**Crystals of four elements: birefringence, longitudinal speed of sound, mean nearest-neighbour distance and Young's modulus**

This table holds calculated birefringence, longitudinal speed of sound, mean nearest-neighbour distance and Young's modulus for 8 crystals of four elements. The method is PBEsol, and the program is VASP 6.6.1.

| crystal | structure | birefringence, extraordinary less ordinary index | longitudinal speed of sound (km/s) | mean nearest-neighbour distance (Å) | Young's modulus (GPa) |
|---|---|---|---|---|---|
| CsKSiF6 | F-43m | 0.000 | 2.9 | 2.0093 | 17.6 |
| LiBePS4 | I-4 | -0.003 | 5.4 | 2.1148 | 50.9 |
| MgZnAl4S8 | F-43m | 0.000 | 6.9 | 2.3739 | 104.4 |
| MgZnFeH6 | F-43m | 0.000 | 6.3 | 1.6916 | 127.1 |
| CaMgSn2O6 | R3 | -0.108 | 6.4 | 2.0785 | 169.0 |
| KLaHf2O6 | P4/mmm | -0.037 | 6.3 | 2.1971 | 247.7 |
| Sr2ZrTiO6 | P4/m | 0.019 | 7.6 | 2.1097 | 254.7 |
| Nb4Co4Si3Ge | P-43m | 0.000 | 7.0 | 2.4127 | 285.9 |

Crystals with a higher longitudinal speed of sound mostly have a higher Young's modulus too. MgZnAl4S8 and KLaHf2O6 go against this. MgZnAl4S8 has the higher longitudinal speed of sound, 6.9 km/s to 6.3 km/s, while its Young's modulus of 104.4 GPa is lower than the 247.7 GPa of KLaHf2O6. Split the table: 3 crystals contain oxygen. Their mean Young's modulus is 223.8 GPa, against 117.2 GPa for the rest.